Calculations with GLLB-SC in GPAW have given us the band gap and effective hole mass of 10 crystals that contain molybdenum, which are set out in the table below. The geometries entering these calculations come from an earlier relaxation with rev-vdW-DF2. The column for mean atomic mass is derived from the formulas alone and required no calculation.

```
crystal           band gap (eV)  hole mass (mₑ)  mean atomic mass (u)
W3MoTeSe2S5 (Pm)          1.347            0.96                    91
WMoS4 (P-3m1)             1.370            0.84                    68
W3MoSe3S5 (Pm)            1.453            0.83                    87
W3MoTe3S5 (Pm)            1.196            2.51                    99
Mo4Te7Se (Pm)             1.088            2.19                   113
Mo4TeSe4S3 (Pm)           1.059            1.15                    77
Mo2SeS3 (P2_1/m)          1.274            0.86                    61
W3MoS8 (Pmm2)             1.409            0.74                    75
W3MoSe8 (Pmm2)            1.431            0.97                   107
MoTeSe (P6_3mc)           1.089            1.16                   101
```

Looking across the table, the band gap and the effective hole mass mostly move in opposite directions, so that a larger band gap usually comes with a smaller effective hole mass. This tendency does not hold everywhere. W3MoTe3S5 has a larger band gap than Mo4TeSe4S3 (1.196 eV against 1.059 eV), yet its effective hole mass of 2.51 mₑ is larger than the 1.15 mₑ of Mo4TeSe4S3.

The effective hole mass of Mo4Te7Se and of MoTeSe differs clearly (2.19 mₑ and 1.16 mₑ) even though their band gap is nearly identical (1.088 eV and 1.089 eV). The largest effective hole mass in the table belongs to W3MoTe3S5 (2.51 mₑ), and the smallest to W3MoS8 (0.74 mₑ). On average, the effective hole mass is 1.59 mₑ among the 5 crystals that contain tellurium, compared with 0.85 mₑ among the rest of the table.